Below we give the volume per atom and density for 15 crystals that contain magnesium, as calculated with PET-OMAD-S in UPET 0.3.1.

| crystal | structure | volume per atom (Å³) | density (g/cm³) |
|---|---|---|---|
| MgCdW2O6 | R3 | 11.31 | 8.816 |
| MgHfAl2O6 | P4/mmm | 9.48 | 6.181 |
| MgSn5As4 | P-42m | 29.39 | 5.185 |
| MgZn3O4 | Pm | 11.83 | 4.992 |
| Mg2TiGeSe6 | R3 | 22.05 | 4.842 |
| Mg3ZnSe4 | Cmmm | 19.78 | 4.767 |
| MgTlCl3 | P6_3/mmc | 24.81 | 4.485 |
| MgSiSb2 | Pna2_1 | 29.87 | 4.113 |
| Mg3ZnSe2S2 | Cmmm | 18.49 | 4.046 |
| MgZn3SeS3 | R3m | 20.79 | 3.949 |
| Mg2ZnSi3N6 | P31m | 10.72 | 3.644 |
| MgSiN2 | I-42d | 10.64 | 3.137 |
| MgBC | P-6m2 | 8.55 | 3.051 |
| CaMg2 | P6_3/mmc | 27.57 | 1.780 |
| Li2Mg | I4/mmm | 19.80 | 1.068 |

The entries do not reveal a consistent dependence of the volume per atom on the density. To convert, we divide the mean atomic mass in u by the volume per atom in Å³ and multiply by 1.6605, which yields the density in g/cm³. Although the density of MgSiSb2 (4.113 g/cm³) is close to that of Mg3ZnSe2S2 (4.046 g/cm³), their volume per atom differs clearly, at 29.87 Å³ and 18.49 Å³. For the 3 entries that contain oxygen, the average density comes to 6.663 g/cm³, while the remaining entries average 3.672 g/cm³.